For 13 crystals of space group P2/m, the Poisson's ratio, shear modulus and bulk modulus were calculated with PET-OMAD-S, using UPET 0.3.1, and the results are collected in the following table. No calculation is needed for the mean atomic mass, which is determined by the formula of each crystal.

```
crystal    mean atomic mass (u)  Poisson's ratio  shear modulus (GPa)  bulk modulus (GPa)
ScAl2InN4                    34            0.236                  140               219.0
TiTa2W3                     160            0.384                   54               215.8
TaW3Si8                      80            0.196                  156               204.8
YScAl2N4                     30            0.252                  117               197.2
YAlGa2N4                     39            0.275                   99               187.4
YScN2                        40            0.194                  136               177.4
YScIn2N4                     52            0.276                   93               176.2
Ge8Se5S3                     67            0.275                   34                63.9
SrHf5                       163            0.340                   23                63.6
BaCaSi4                      48            0.252                   35                57.5
Sn3TeSe2                    107            0.308                   22                49.8
Sn6Te5Se                    119            0.300                   22                46.9
GeSn3                       107            0.310                   19                43.6
```

At one end of the range lies ScAl2InN4, whose bulk modulus of 219.0 GPa is the highest in the table. At the other end lies GeSn3, with 43.6 GPa. If the crystals are compared pairwise, the one with the higher shear modulus mostly also has the higher bulk modulus.

The trend does not hold for YScN2 and TiTa2W3: although YScN2 has the higher shear modulus of the two (136 GPa against 54 GPa), its bulk modulus of 177.4 GPa is lower than the 215.8 GPa of TiTa2W3. If the crystals that contain tin are taken separately, 3 in number, their mean bulk modulus is found to be 46.8 GPa, compared with 156.3 GPa for the remainder.